**Fermi velocity and density of states near the Fermi level for a set of crystals of two elements**

This file holds Fermi velocity and density of states near the Fermi level for 19 crystals of two elements. The values come from LDA (VWN) calculations run in FLEUR MaX-R8.1. Before these calculations, all structures had been relaxed with PBE+D3(BJ). Mean atomic mass comes from the chemical formula, not from the calculations.

```json
[
  {"crystal": "CoSe", "structure": "P4/nmm", "mean Fermi velocity (×10⁵ m/s)": 2.3, "DOS within 0.2 eV of the Fermi level (states/eV per atom)": 1.158, "mean atomic mass (u)": 68.95},
  {"crystal": "CoI2", "structure": "P4/mmm", "mean Fermi velocity (×10⁵ m/s)": 2.3, "DOS within 0.2 eV of the Fermi level (states/eV per atom)": 1.914, "mean atomic mass (u)": 104.24},
  {"crystal": "NbS2", "structure": "R3m", "mean Fermi velocity (×10⁵ m/s)": 2.5, "DOS within 0.2 eV of the Fermi level (states/eV per atom)": 0.859, "mean atomic mass (u)": 52.34},
  {"crystal": "NbSe2", "structure": "R3m", "mean Fermi velocity (×10⁵ m/s)": 2.6, "DOS within 0.2 eV of the Fermi level (states/eV per atom)": 0.870, "mean atomic mass (u)": 83.62},
  {"crystal": "RuSe2", "structure": "CdI2 type", "mean Fermi velocity (×10⁵ m/s)": 2.9, "DOS within 0.2 eV of the Fermi level (states/eV per atom)": 1.240, "mean atomic mass (u)": 86.34},
  {"crystal": "FeS", "structure": "P4/nmm", "mean Fermi velocity (×10⁵ m/s)": 3.1, "DOS within 0.2 eV of the Fermi level (states/eV per atom)": 0.535, "mean atomic mass (u)": 43.95},
  {"crystal": "NiS", "structure": "P4/nmm", "mean Fermi velocity (×10⁵ m/s)": 3.4, "DOS within 0.2 eV of the Fermi level (states/eV per atom)": 1.049, "mean atomic mass (u)": 45.38},
  {"crystal": "LaI2", "structure": "I4/mmm", "mean Fermi velocity (×10⁵ m/s)": 4.2, "DOS within 0.2 eV of the Fermi level (states/eV per atom)": 0.418, "mean atomic mass (u)": 130.90},
  {"crystal": "Ca2As", "structure": "antifluorite", "mean Fermi velocity (×10⁵ m/s)": 4.7, "DOS within 0.2 eV of the Fermi level (states/eV per atom)": 0.474, "mean atomic mass (u)": 51.69},
  {"crystal": "CuSe", "structure": "P4/nmm", "mean Fermi velocity (×10⁵ m/s)": 4.8, "DOS within 0.2 eV of the Fermi level (states/eV per atom)": 0.667, "mean atomic mass (u)": 71.26},
  {"crystal": "NbS2", "structure": "CdI2 type", "mean Fermi velocity (×10⁵ m/s)": 4.9, "DOS within 0.2 eV of the Fermi level (states/eV per atom)": 0.542, "mean atomic mass (u)": 52.34},
  {"crystal": "WS3", "structure": "ReO3 type", "mean Fermi velocity (×10⁵ m/s)": 5.4, "DOS within 0.2 eV of the Fermi level (states/eV per atom)": 0.637, "mean atomic mass (u)": 70.00},
  {"crystal": "HgS", "structure": "rock salt", "mean Fermi velocity (×10⁵ m/s)": 5.9, "DOS within 0.2 eV of the Fermi level (states/eV per atom)": 0.469, "mean atomic mass (u)": 116.33},
  {"crystal": "PtTe2", "structure": "CdI2 type", "mean Fermi velocity (×10⁵ m/s)": 5.9, "DOS within 0.2 eV of the Fermi level (states/eV per atom)": 0.422, "mean atomic mass (u)": 150.09},
  {"crystal": "PdTe2", "structure": "CdI2 type", "mean Fermi velocity (×10⁵ m/s)": 6.8, "DOS within 0.2 eV of the Fermi level (states/eV per atom)": 0.484, "mean atomic mass (u)": 120.54},
  {"crystal": "Zn2N", "structure": "R-3m", "mean Fermi velocity (×10⁵ m/s)": 6.9, "DOS within 0.2 eV of the Fermi level (states/eV per atom)": 0.279, "mean atomic mass (u)": 48.26},
  {"crystal": "InS", "structure": "rock salt", "mean Fermi velocity (×10⁵ m/s)": 7.8, "DOS within 0.2 eV of the Fermi level (states/eV per atom)": 0.494, "mean atomic mass (u)": 73.44},
  {"crystal": "PdAs2", "structure": "I4/mmm", "mean Fermi velocity (×10⁵ m/s)": 7.9, "DOS within 0.2 eV of the Fermi level (states/eV per atom)": 0.412, "mean atomic mass (u)": 85.42},
  {"crystal": "InSe", "structure": "rock salt", "mean Fermi velocity (×10⁵ m/s)": 8.6, "DOS within 0.2 eV of the Fermi level (states/eV per atom)": 0.491, "mean atomic mass (u)": 96.90}
]
```

In most cases, the Fermi velocity is lower where the density of states near the Fermi level is higher. This is a tendency, not a rule. The trend does not hold for InS and LaI2. Density of states near the Fermi level: 0.494 states/eV per atom for InS, 0.418 states/eV per atom for LaI2. Fermi velocity: 7.8 ×10⁵ m/s for InS, 4.2 ×10⁵ m/s for LaI2. So InS has the higher density of states near the Fermi level, but its Fermi velocity is higher. This also happens for InSe and PtTe2. InSe has a higher density of states near the Fermi level than PtTe2 (0.491 states/eV per atom vs. 0.422 states/eV per atom). Its Fermi velocity is still higher than that of PtTe2 (8.6 ×10⁵ m/s vs. 5.9 ×10⁵ m/s). LaI2 and PdAs2 have nearly the same density of states near the Fermi level (0.418 states/eV per atom and 0.412 states/eV per atom). Their Fermi velocity differs clearly: 4.2 ×10⁵ m/s against 7.9 ×10⁵ m/s.